# Results for crystals of two elements: degree of spin polarisation near the Fermi level, maximum atomic spin moment and density of states near the Fermi level

Using GPAW with SCAN, I calculated the degree of spin polarisation near the Fermi level, maximum atomic spin moment and density of states near the Fermi level of 8 crystals of two elements, and these are the values. The crystal structures had been relaxed with PBE before these calculations.

\begin{tabular}{lrrrr}
\hline
crystal & structure & degree of spin polarisation (\%) & max. spin moment of an atom (μB) & DOS within 0.2 eV of the Fermi level (states/eV per atom) \\
\hline
FeNi & CsCl type & 78 & 3.095 & 1.27 \\
FePt & CsCl type & 71 & 3.275 & 1.09 \\
FePd & CsCl type & 71 & 3.297 & 1.04 \\
CoRh & P4/mmm & 25 & 1.956 & 1.02 \\
Ni4N & Pm-3m & 49 & 0.873 & 0.79 \\
FePd & P4/mmm & 58 & 3.217 & 0.60 \\
FeGe & P6/mmm & 0 & 2.223 & 0.56 \\
FeCo & CsCl type & 22 & 3.045 & 0.34 \\
\hline
\end{tabular}

Most crystals with a higher density of states near the Fermi level also have a higher degree of spin polarisation near the Fermi level. An exception to this tendency: CoRh has a density of states near the Fermi level of 1.02 states/eV per atom, above the 0.60 states/eV per atom of FePd (P4/mmm), but its degree of spin polarisation near the Fermi level (25 %) is lower than that of FePd (P4/mmm) (58 %). FeNi has the highest degree of spin polarisation near the Fermi level in the table (78 %), and FeGe has the lowest degree of spin polarisation near the Fermi level (0 %).